Table of lattice parameter a, density and formation energy for crystals of space group P4/mmm that contain sulfur

Here are 6 crystals of space group P4/mmm that contain sulfur with their lattice parameter a, density and formation energy, calculated with SevenNet-l3i5 using SevenNet.

```
crystal	a (Å)	density (g/cm³)	formation energy (eV/atom)
RbLaHf2S6	4.965	5.3	-1.6186
RbLaZr2S6	5.008	4.0	-1.5713
RbLaTi2S6	4.817	3.8	-1.4299
SrCaCu2S4	4.590	3.9	-1.0297
Ti2SnPbS6	4.774	4.7	-0.7518
Sn6TeSe2S3	4.256	5.6	-0.3630
```

The largest lattice parameter a belongs to RbLaZr2S6 (5.008 Å), while Sn6TeSe2S3 has the smallest (4.256 Å). On the whole, the formation energy falls as the lattice parameter a rises in this table. Compare RbLaZr2S6 with RbLaHf2S6. The lattice parameter a of RbLaZr2S6 is larger (5.008 Å against 4.965 Å), and still its formation energy of −1.5713 eV/atom is higher than that of RbLaHf2S6, which is −1.6186 eV/atom. Taking the 3 crystals that contain lanthanum, the mean lattice parameter a is 4.930 Å, against 4.540 Å for the rest.